I calculated the in-plane Young's modulus and mean nearest-neighbour distance of 8 sheets that contain tin with PET-MAD-S 1.6+D3(BJ). The program used was UPET 0.3.1. The results are collected in the table.

\begin{tabular}{lrr}
\hline
crystal & in-plane Young's modulus (N/m) & mean nearest-neighbour distance (Å) \\
\hline
PtSnTe4 & 45 & 2.74 \\
SnSeS & 63 & 2.62 \\
ZrSn2S6 & 63 & 2.57 \\
PtSnSe4 & 66 & 2.55 \\
SiSn3Se4S4 & 67 & 2.50 \\
PtSnS4 & 77 & 2.43 \\
Si3SnSe4S4 & 80 & 2.41 \\
SnBrN & 131 & 2.31 \\
\hline
\end{tabular}

The table spans values of the mean nearest-neighbour distance from 2.31 Å to 2.74 Å. The top value is found for PtSnTe4. The bottom value is found for SnBrN. Crystals with a higher in-plane Young's modulus tend to have a smaller mean nearest-neighbour distance. This is a general trend and not a strict rule.